Table of maximum atomic spin moment, density of states near the Fermi level and degree of spin polarisation near the Fermi level for crystals that contain iron

We look at 16 crystals that contain iron. The table gives their maximum atomic spin moment, density of states near the Fermi level and degree of spin polarisation near the Fermi level. The values were calculated in FLEUR MaX-R8.1 with PBEsol. The atomic positions and cells had already been relaxed with r2SCAN.

```
crystal     structure  max. spin moment of an atom (μB)  DOS within 0.2 eV of the Fermi level (states/eV per atom)  degree of spin polarisation (%)
AlFeCo2       Heusler                              2.73                                                      0.275                            58.96
FePdTe2         P-3m1                              2.64                                                      1.253                            54.29
Fe2RuSn         F-43m                              2.88                                                      0.668                            47.45
MnFe2CoPt2     P4/mmm                              3.83                                                      0.609                            44.93
FeCo3Ge          Cmcm                              2.75                                                      0.815                            44.58
FeNi           P4/mmm                              2.65                                                      0.646                            43.70
MnFeNi3Pd3       Pmmm                              3.77                                                      0.686                            40.77
LaFe5          P6/mmm                              2.38                                                      1.183                            39.72
AlFe6Si          R-3m                              2.48                                                      0.812                            30.22
GaFe5            Cmmm                              2.45                                                      0.815                            20.50
Fe2CoGe         F-43m                              2.67                                                      0.529                            17.19
Al2FeCo4W        R-3m                              2.82                                                      0.812                            16.34
Fe2IrSn         F-43m                              2.92                                                      0.606                            16.07
Fe2O3            R-3c                              3.18                                                      1.232                            14.50
InFeCo2       Heusler                              2.84                                                      0.397                             8.69
MnFePt6        P4/mmm                              3.83                                                      0.814                             2.58
```

- Of all the crystals, FePdTe2 has the highest density of states near the Fermi level. It is 1.253 states/eV per atom. At the other end stands AlFeCo2, with 0.275 states/eV per atom.
- Is the density of states near the Fermi level related to the maximum atomic spin moment here? The table shows no clear link.
- Compare FePdTe2 with FeNi. The maximum atomic spin moment is almost equal, 2.64 μB and 2.65 μB. But the density of states near the Fermi level is 1.253 states/eV per atom for FePdTe2 and 0.646 states/eV per atom for FeNi.